A comparison of maximum gap near the Fermi level and maximum atomic spin moment among point defects in crystals that contain oxygen

For each of 14 point defects in crystals that contain oxygen, we calculated the maximum gap near the Fermi level and maximum atomic spin moment with r2SCANh, using VASP. All calculations start from structures previously relaxed with PBEsol.

```json
[
  {"crystal": "TaAgO3", "crystal structure": "R-3c", "defect": "Ti-doped, cell of 40 atoms", "max. gap near the Fermi level (eV)": 2.58, "max. spin moment of an atom (μB)": 0.08},
  {"crystal": "LiCoO2", "crystal structure": "R-3m", "defect": "Zn-doped, cell of 28 atoms", "max. gap near the Fermi level (eV)": 2.66, "max. spin moment of an atom (μB)": 0.12},
  {"crystal": "AlGaCu2O4", "crystal structure": "P-3m1", "defect": "Cd-doped, −3% biaxial strain in the (0001) plane, cell of 32 atoms", "max. gap near the Fermi level (eV)": 1.21, "max. spin moment of an atom (μB)": 0.19},
  {"crystal": "PbTiO3", "crystal structure": "P4mm", "defect": "25% Bi", "max. gap near the Fermi level (eV)": 1.90, "max. spin moment of an atom (μB)": 0.22},
  {"crystal": "CoAgO2", "crystal structure": "P6_3/mmc", "defect": "Mg-doped, cell of 32 atoms", "max. gap near the Fermi level (eV)": 1.48, "max. spin moment of an atom (μB)": 0.23},
  {"crystal": "ScGa2InO6", "crystal structure": "P-3m1", "defect": "Cd-doped, cell of 30 atoms", "max. gap near the Fermi level (eV)": 2.52, "max. spin moment of an atom (μB)": 0.31},
  {"crystal": "Mg2TiO4", "crystal structure": "Imma", "defect": "Mg-on-Ti antisite, cell of 28 atoms", "max. gap near the Fermi level (eV)": 2.95, "max. spin moment of an atom (μB)": 0.34},
  {"crystal": "GeC3O8", "crystal structure": "C2", "defect": "Al-doped, cell of 24 atoms", "max. gap near the Fermi level (eV)": 5.03, "max. spin moment of an atom (μB)": 0.35},
  {"crystal": "ScNbGe2O8", "crystal structure": "I-4", "defect": "Nb-on-Ge antisite (site 1 of 2), cell of 24 atoms", "max. gap near the Fermi level (eV)": 3.21, "max. spin moment of an atom (μB)": 0.45},
  {"crystal": "ScAl3O6", "crystal structure": "R3", "defect": "Al vacancy (site 3 of 3), cell of 39 atoms", "max. gap near the Fermi level (eV)": 5.06, "max. spin moment of an atom (μB)": 0.51},
  {"crystal": "SiO2", "crystal structure": "P1", "defect": "N-doped, cell of 24 atoms", "max. gap near the Fermi level (eV)": 3.53, "max. spin moment of an atom (μB)": 0.59},
  {"crystal": "Y2TeO6", "crystal structure": "R-3", "defect": "Y vacancy, cell of 35 atoms", "max. gap near the Fermi level (eV)": 2.32, "max. spin moment of an atom (μB)": 0.59},
  {"crystal": "V2NiTe2O10", "crystal structure": "P-1", "defect": "O vacancy (next to 1 Ni and 2 Te), cell of 29 atoms", "max. gap near the Fermi level (eV)": 1.38, "max. spin moment of an atom (μB)": 1.69},
  {"crystal": "Li3CrO4", "crystal structure": "Pmn2_1", "defect": "6.25% F", "max. gap near the Fermi level (eV)": 1.65, "max. spin moment of an atom (μB)": 1.83}
]
```

The largest maximum gap near the Fermi level in the table, 5.06 eV, is found for the Al vacancy in ScAl3O6. At the other end, Cd-doped AlGaCu2O4 has the smallest maximum gap near the Fermi level, 1.21 eV. Across the table, the maximum gap near the Fermi level does not follow the maximum atomic spin moment in any obvious way. Among the crystals that contain scandium, 3 in number, the mean maximum gap near the Fermi level is 3.60 eV, against 2.43 eV among the others.